Point defects in crystals that contain oxygen: maximum atomic spin moment and maximum gap near the Fermi level

Here 10 point defects in crystals that contain oxygen are compared by their maximum atomic spin moment and maximum gap near the Fermi level, each value calculated with r2SCAN+rVV10 as implemented in the unnamed code.

```
crystal,crystal structure,defect,max. spin moment of an atom (μB),max. gap near the Fermi level (eV)
In2SiGeO7,Cm,"Al-doped, cell of 44 atoms",0.375,2.427
Ti3PbO7,P2_1/m,"In-doped, cell of 44 atoms",0.131,2.305
SrSnB2O6,R-3,"Bi-doped, cell of 40 atoms",0.132,2.973
YScSi2O7,C2,"Fe-doped, cell of 33 atoms",2.864,1.565
NbGaO4,C2/m,16.7% Zn,0.246,3.511
SrWO4,I4_1/amd,12.5% V,0.229,4.074
Nb2O5,C2/c,"Cu-doped, cell of 42 atoms",1.083,1.691
GeO2,P4_12_12,"Fe-doped, cell of 24 atoms",3.073,1.186
Mg2VO3,Immm,"O vacancy (site 2 of 2), cell of 47 atoms",2.275,2.153
Mg2SiO4,P-3m1,"Sb-doped, cell of 42 atoms",0.246,2.587
```

The maximum gap near the Fermi level ranges from 1.186 eV for Fe-doped GeO2 up to 4.074 eV for SrWO4 with 12.5% V. As a rule, though not without exceptions, a larger maximum atomic spin moment goes with a smaller maximum gap near the Fermi level in this table. Compare NbGaO4 with 16.7% Zn with In-doped Ti3PbO7. With 0.246 μB against 0.131 μB, NbGaO4 with 16.7% Zn has the larger maximum atomic spin moment, and still its maximum gap near the Fermi level is larger: 3.511 eV against 2.305 eV.